None of the values below were measured. The band gaps of these 8 crystals that contain bromine were calculated with PBE in Elk 10.4.9. These values rest on structures that had already been relaxed with a different method, PBEsol. No calculation was needed for the mean atomic mass, which the formula determines.

```
crystal       structure  band gap (eV)  mean atomic mass (u)
CsCdI2Br           Pmmm          1.414                115.80
Cs2AgBiBr6        Fm-3m          1.184                106.21
InSnBr3            Pnma          1.797                 94.65
AgBr        zinc blende          1.037                 93.89
KAgBr2            P-3m1          2.269                 76.69
Ca2BrN             R-3m          2.387                 43.52
LiBr          CsCl type          3.181                 43.42
LiBr        zinc blende          5.049                 43.42
```

As a rule, the band gap falls as the mean atomic mass rises in this table. CsCdI2Br and AgBr go against this tendency. CsCdI2Br has the higher mean atomic mass (115.80 u against 93.89 u), yet its band gap is larger than that of AgBr: 1.414 eV compared with 1.037 eV.

In mean atomic mass, Ca2BrN and LiBr (zinc blende) hardly differ (43.52 u and 43.42 u), yet the band gap of Ca2BrN is 2.387 eV while that of LiBr (zinc blende) is 5.049 eV. Looking at band gap alone, LiBr (zinc blende) leads with 5.049 eV, and AgBr trails with 1.037 eV.